**Results for films with (010) faces: band gap and electron affinity**

The table lists 13 films with (010) faces with their band gap and electron affinity. All values were calculated with LDA in CP2K. Before these calculations, the structures had been relaxed with PBEsol.

| crystal | crystal structure | film | band gap (eV) | electron affinity (eV) |
|---|---|---|---|---|
| Al3InBi3As(010) | Cm | 11.1 Å | 0.405 | 4.3 |
| Si3Ge4C(010) | Cm | 9.4 Å | 0.214 | 4.7 |
| Sc2InN3(010) | Immm | 9.1 Å | 1.102 | 3.4 |
| CsI3(010) | Pnma | 10.2 Å | 1.676 | 4.1 |
| Al5InAs3P3(010) | Cm | 17.9 Å | 0.893 | 4.5 |
| TiO2(010) | Pbca | 4.6 Å | 3.315 | 5.1 |
| ZnGeN2(010) | P2_1/c | 6.4 Å | 1.610 | 4.5 |
| Al4Sb3As(010) | Cm | 10.7 Å | 0.520 | 4.6 |
| Zn4SeS3(010) | Cm | 9.6 Å | 2.336 | 3.7 |
| ZrO2(010) | P2_1/c | 7.8 Å | 2.189 | 1.8 |
| Cu2BrCl(010) | Pmc2_1 | 13.2 Å | 0.987 | 4.4 |
| CaAgSb(010) | Pnma | 4.6 Å | 0.485 | 3.7 |
| Ga2S3(010) | Cc | 12.8 Å | 1.471 | 4.4 |

The electron affinity is largest for TiO2(010) (5.1 eV) and smallest for ZrO2(010) (1.8 eV). Across these crystals, the band gap says little about the electron affinity.